The densities of states near the Fermi level shown here for 7 crystals that contain carbon come from revTPSS calculations run in VASP 6.6.1. Before these calculations, all structures had been relaxed with LDA. Unlike the other columns, the mean atomic mass is simply worked out from each formula.

```
crystal	DOS within 0.2 eV of the Fermi level (states/eV per atom)	mean atomic mass (u)
Ge2Pb3C (P3m1)	0.217	130
Ge2Sn3C (P3m1)	0.119	86
NbW2C2N (P3m1)	0.202	83
Ge9C (R3m)	0.075	67
MoC (NiAs type)	0.348	54
ScZr2C3 (I4/mmm)	0.319	44
Si3Ge2C (P3m1)	0.140	40
```

The highest density of states near the Fermi level in the table belongs to MoC, at 0.348 states/eV per atom, and the lowest density of states near the Fermi level belongs to Ge9C, at 0.075 states/eV per atom. There is no clear connection between the mean atomic mass and the density of states near the Fermi level for these crystals. The 4 crystals that contain germanium have a mean density of states near the Fermi level of 0.138 states/eV per atom, the others one of 0.290 states/eV per atom.